## Density and lattice parameter a computed for crystals of space group I-42m that contain tellurium

Below are the density and lattice parameter a of 6 crystals of space group I-42m that contain tellurium. The calculations used PET-OMat-S as implemented in UPET 0.3.1. Mean atomic masses need no calculation of the kind above. They are read off the chemical formula.

```
crystal	mean atomic mass (u)	density (g/cm³)	a (Å)
CoCu2GeTe4	96.1	6.0	6.00
ZnCu2GeTe4	96.9	5.7	6.08
TiCdCu2Te4	99.7	5.6	6.18
MnCu2SnTe4	101.4	5.7	6.19
Cu2HgSiTe4	108.3	6.3	6.21
ZnCdHg2Te4	136.2	6.5	6.54
```

ZnCdHg2Te4 has the largest lattice parameter a in the table, 6.54 Å, and CoCu2GeTe4 has the smallest lattice parameter a, 6.00 Å. Ranking the crystals by lattice parameter a gives the same ranking as by mean atomic mass, without exception.